Crystals that contain germanium compared by density and minimum optical phonon frequency

For 10 crystals that contain germanium, the following table gives the density and minimum optical phonon frequency as calculated with r2SCAN in VASP.

| crystal | density (g/cm³) | min. optical phonon at Γ (cm⁻¹) |
|---|---|---|
| ScNi2Ge2 (I4/mmm) | 6.9 | 102.8 |
| Si3Ge (P2/m) | 3.1 | 81.0 |
| Th3Ge2 (P4/mbm) | 10.5 | 64.8 |
| SiGe3 (P2_1/m) | 4.6 | 60.5 |
| SiGe5 (P-3m1) | 4.9 | 50.5 |
| Ge7Pb (Amm2) | 5.9 | 28.9 |
| Ti2SiGe (C2/m) | 5.3 | -26.2 |
| TiGeO4 (F-43m) | 2.2 | -49.1 |
| CsGeI3 (cubic perovskite) | 4.7 | -93.0 |
| Hf2GeO6 (Immm) | 9.6 | -302.2 |

The minimum optical phonon frequency ranges from -302.2 cm⁻¹ for Hf2GeO6 up to 102.8 cm⁻¹ for ScNi2Ge2. Knowing the density of a crystal here tells you little about its minimum optical phonon frequency.

If you see a negative frequency in this phonon table, read it as an imaginary frequency. It means the structure cannot stay stable in this form.